## Calculated minimum direct gap and ionisation energy of sheets that contain sulfur

Each row gives the calculated minimum direct gap and ionisation energy for one of 9 sheets that contain sulfur. The calculations used PBE+D3, run in CP2K 2026.2. Relaxation of the structures was done separately, with PBE+D3(BJ), before the present calculations.

```
crystal,form,minimum direct gap (eV),ionisation energy (eV)
CaBiS2F,single layer,0.7,4.927
As2S3,2 layers,1.9,5.457
GaInS2,4 layers,1.2,5.805
GaS,"turned 180°, S over a hollow",2.1,5.981
Ga2SeS,single layer,2.3,6.018
SnSeS,3 layers,0.9,6.129
SiS2,3 layers,3.2,6.472
In2S3,2 layers,1.0,6.785
SnS2,single layer,1.8,6.934
```

The largest minimum direct gap in the table belongs to SiS2 (3.2 eV), the smallest to CaBiS2F (0.7 eV). The data give no clear trend of minimum direct gap with ionisation energy.